For 9 crystals of two elements, the band gaps given below were calculated with RPBE in PySCF. The calculations rest on structures relaxed earlier with PBEsol. The mean atomic mass is not a calculated result but follows directly from the chemical formula.

| crystal | structure | band gap (eV) | mean atomic mass (u) |
|---|---|---|---|
| SiO2 | P4_12_12 | 5.8 | 20.03 |
| SiO2 | P6_222 | 6.9 | 20.03 |
| Si3N4 | I-43d | 4.2 | 20.04 |
| SiGe | zinc blende | 0.7 | 50.36 |
| CaSe | rock salt | 2.4 | 59.52 |
| AlAg | P4/nmm | 0.0 | 67.43 |
| MnSb | NiAs type | 0.0 | 88.35 |
| CoAg3 | Cu3Au type | 0.0 | 95.64 |
| TlCl | rock salt | 2.4 | 119.91 |

Ordered by mean atomic mass, the crystals fall roughly into the reverse order of band gap. The trend does not hold for TlCl relative to AlAg. The mean atomic mass is higher for TlCl (119.91 u) than for AlAg (67.43 u), while the band gap is larger for TlCl (2.4 eV) than for AlAg (0.0 eV). Crystals that contain silicon, 4 in number, average 4.4 eV in band gap, while the remainder average 1.0 eV.